## Calculated densities of states near the Fermi level of crystals that contain gallium

VASP calculations at the PBEsol level were carried out for 16 crystals that contain gallium, and the resulting densities of states near the Fermi level are tabulated below. Unlike the other values, the mean atomic mass follows from the chemical formula.

| crystal | DOS within 0.2 eV of the Fermi level (states/eV per atom) | mean atomic mass (u) |
|---|---|---|
| Ga3Au (I4/mmm) | 0.39 | 101.5 |
| SmGa2FeNi (I-4m2) | 2.42 | 80.9 |
| GaPd4Ge (P-6m2) | 0.42 | 94.7 |
| Ga2B2Sb3As (Pm) | 0.15 | 75.2 |
| ZnGa2GeO6 (P4/mmm) | 0.38 | 37.3 |
| Ga2Re (P6_3/mmc) | 0.35 | 108.6 |
| GaCuTe2 (P4/mmm) | 0.46 | 97.1 |
| K2GaAgH6 (Fm-3m) | 0.10 | 26.2 |
| ZrHfGa6 (I4mm) | 0.23 | 86.0 |
| GaCN2 (P6_3/mmc) | 0.15 | 27.4 |
| GaInNiTe4 (I-4) | 0.81 | 107.7 |
| ZnGa4Ni (C2/m) | 0.31 | 67.2 |
| Ga3BSb2N2 (Pm) | 0.22 | 61.4 |
| NbGaO2 (R-3m) | 0.36 | 48.7 |
| GaSbTe2S (R3m) | 0.53 | 95.7 |
| Hf6Ga2Re (P-62m) | 1.01 | 155.2 |

Of all entries, the density of states near the Fermi level is highest for SmGa2FeNi (2.42 states/eV per atom) and lowest for K2GaAgH6 (0.10 states/eV per atom). Where the mean atomic mass is higher, the density of states near the Fermi level is, as a rule, higher too. Against this trend, the density of states near the Fermi level of Ga2Re (0.35 states/eV per atom) is lower than that of SmGa2FeNi (2.42 states/eV per atom), even though the mean atomic mass of Ga2Re (108.6 u) is higher than that of SmGa2FeNi (80.9 u). The 3 crystals that contain nickel have a mean density of states near the Fermi level of 1.18 states/eV per atom, the others one of 0.37 states/eV per atom.